### Crystals that contain platinum: elastic constant C44, bulk modulus and elastic constant C33

Below, 8 crystals that contain platinum are listed together with their elastic constant C44, bulk modulus and elastic constant C33. All values were computed in UPET with PET-OMat-S.

```
crystal     structure  C44 (GPa)  bulk modulus (GPa)  C33 (GPa)
Ta2Pt          I4/mcm       97.5                 229        511
PtWMo2         P4/mmm      157.1                 257        309
FeNi2Pt         P-3m1       57.7                 200        315
CrPtTe2         P-3m1       10.0                  79        120
K4PdPtC4        P-3m1        5.5                  37        276
Fe2Pt2SnSb        R3m       23.3                 120        167
CoNi3Pt4         P4mm      101.7                 203        264
Co2Pt2SiGe       P3m1       62.0                 157        158
```

No crystal in the table exceeds the bulk modulus of PtWMo2 (257 GPa), and none falls below that of K4PdPtC4 (37 GPa). Elastic constant C44 and bulk modulus are positively correlated in this set: crystals whose elastic constant C44 is higher mostly have a higher bulk modulus. Compared with Ta2Pt, CoNi3Pt4 combines a higher elastic constant C44 (101.7 GPa versus 97.5 GPa) with a lower bulk modulus (203 GPa versus 229 GPa), contrary to the tendency stated above.